# Computed band gaps of crystals of space group P2_1/c

Here we have 8 crystals of space group P2_1/c. Their band gaps were computed with r2SCAN, using VASP 6.6.1. Before these calculations, the crystal structures were relaxed with a different method, LDA. The formula alone gives the mean atomic mass, so that column does not depend on the calculations.

| crystal | band gap (eV) | mean atomic mass (u) |
|---|---|---|
| TaSeN | 0.000 | 91 |
| PdPtSe2S2 | 0.524 | 87 |
| HfWO4 | 0.000 | 71 |
| TaNO | 2.298 | 70 |
| HfO2 | 4.621 | 70 |
| LaTaO4 | 3.991 | 64 |
| SiTe2O6 | 3.973 | 42 |
| SiSe2O6 | 4.708 | 31 |

There is a clear tendency in the table for a larger band gap to come with a lower mean atomic mass. The tendency does not hold for HfO2 and SiTe2O6. The band gap is 4.621 eV for HfO2 and 3.973 eV for SiTe2O6, while the mean atomic mass is 70 u and 42 u respectively, so the mean atomic mass of HfO2 is higher. Although HfO2 and SiSe2O6 share nearly the same band gap, 4.621 eV and 4.708 eV, their mean atomic masses of 70 u and 31 u are clearly different.